In the table below, 9 crystals that contain sulfur are listed together with their formation energy and volume per atom, which were calculated with PBEsol using VASP 6.6.1. The values of the mean atomic mass follow directly from the chemical formula and are not calculated results.

| crystal | formation energy (eV/atom) | mean atomic mass (u) | volume per atom (Å³) |
|---|---|---|---|
| TlCuSeS (Pmm2) | −0.218 | 94.74 | 23.460 |
| Zn5PbSe4S2 (Cm) | −0.589 | 76.18 | 23.138 |
| Zn3Bi2S2Cl8 (C2/m) | −0.894 | 64.12 | 23.443 |
| MgZn2CdSe2S2 (P3m1) | −0.807 | 61.19 | 23.035 |
| MgIn4CuS8 (F-43m) | −0.638 | 57.40 | 21.314 |
| Mg2CdSnS4 (P4/mmm) | −0.922 | 51.00 | 19.857 |
| MgZn2CdS4 (Cm) | −0.898 | 49.46 | 21.399 |
| LaSc3S6 (Imm2) | −1.907 | 46.61 | 21.627 |
| Mg3ZnS4 (R-3m) | −1.245 | 33.32 | 16.971 |

The lowest formation energy is obtained for LaSc3S6, with −1.907 eV/atom, and the highest for TlCuSeS, with −0.218 eV/atom. As a rule, the crystals with the higher formation energy are also those with the higher mean atomic mass. This does not hold for MgIn4CuS8 and Zn3Bi2S2Cl8. The formation energy of MgIn4CuS8 is higher (−0.638 eV/atom against −0.894 eV/atom), but its mean atomic mass is lower (57.40 u against 64.12 u). A mean formation energy of −0.538 eV/atom is found for the 3 crystals that contain selenium, compared with −1.084 eV/atom for the rest.